What follows is a table of 13 crystals of three elements. The minimum direct gap and formation energy given for each were calculated in the unnamed plane-wave code with PBE.

| crystal | minimum direct gap (eV) | formation energy (eV/atom) |
|---|---|---|
| Zr3TiO8 (Amm2) | 2.90 | -3.24 |
| HfWO5 (Pmn2_1) | 1.14 | -2.61 |
| Mg3ZnO4 (Cmmm) | 3.21 | -2.33 |
| AlInO3 (P6_3/mmc) | 2.47 | -2.23 |
| MoPbO4 (I4_1/a) | 2.93 | -1.84 |
| In2Ge2O7 (Fd-3m) | 1.16 | -1.57 |
| SnCO4 (P2_1) | 1.83 | -1.19 |
| Ca3SiSe (P3m1) | 0.83 | -0.82 |
| YInN2 (P4/nmm) | 0.82 | -0.69 |
| MnPbSe2 (I4_1/amd) | 0.71 | -0.44 |
| HgPbTe2 (R3m) | 0.44 | -0.18 |
| ZrSiC2 (P6_3mc) | 0.70 | -0.04 |
| Ge5SnN8 (Pm) | 1.29 | 0.10 |

The formation energy spans a range from -3.24 eV/atom for Zr3TiO8 up to 0.10 eV/atom for Ge5SnN8. Crystals with a larger minimum direct gap tend to have a lower formation energy, though the rule is not without exceptions. The tendency does not hold for Ge5SnN8 and YInN2. Here the crystal with the larger minimum direct gap, Ge5SnN8 (1.29 eV against 0.82 eV), has the higher formation energy: 0.10 eV/atom against -0.69 eV/atom. Another departure concerns MoPbO4 and HfWO5. Although MoPbO4 has the larger minimum direct gap of the two, 2.93 eV as opposed to 1.14 eV, it shows the higher formation energy: -1.84 eV/atom against -2.61 eV/atom for HfWO5.